**Defect formation energy, maximum atomic spin moment and maximum shift of a host atom across point defects in crystals that contain hafnium**

The table lists 8 point defects in crystals that contain hafnium with their defect formation energy, maximum atomic spin moment and maximum shift of a host atom. I calculated all values with PBE in VASP.

| crystal | crystal structure | defect | defect formation energy (eV) | max. spin moment of an atom (μB) | max. shift of a host atom (Å) |
|---|---|---|---|---|---|
| HfTiO4 | P-42_1m | F interstitial, cell of 25 atoms | −0.033 | 0.387 | 2.5 |
| BaHfFe2Si2 | P4mm | Fe vacancy, cell of 23 atoms | 1.410 | 0.234 | 0.3 |
| Hf2NiPtGe2 | P-4m2 | Pt-on-Hf antisite, cell of 24 atoms | 3.802 | 0.000 | 0.1 |
| HfSn3O8 | Pmmm | Sn vacancy (site 3 of 3), cell of 23 atoms | 11.576 | 0.510 | 0.2 |
| HfSiO4 | Cmmm | Si vacancy, cell of 23 atoms | 11.644 | 0.464 | 0.5 |
| ZrHfTi2O8 | I-4 | Ti vacancy (site 1 of 2), cell of 23 atoms | 14.667 | 0.573 | 0.3 |
| ZrHfO4 | P-4m2 | Zr vacancy, cell of 23 atoms | 15.928 | 0.574 | 0.2 |
| Zr3HfO8 | P-42m | Zr vacancy (site 1 of 2), cell of 23 atoms | 15.948 | 0.577 | 0.2 |

On the whole, the defect formation energy follows the maximum atomic spin moment: a larger maximum atomic spin moment mostly comes with a higher defect formation energy. The F interstitial in HfTiO4 and the Pt-on-Hf antisite in Hf2NiPtGe2 do not fit the tendency. With 0.387 μB against 0.000 μB, the F interstitial in HfTiO4 has the larger maximum atomic spin moment, while its defect formation energy of −0.033 eV is lower than the 3.802 eV of the Pt-on-Hf antisite in Hf2NiPtGe2. All defects are neutral. Their energies refer to atoms exchanged with the pure elements.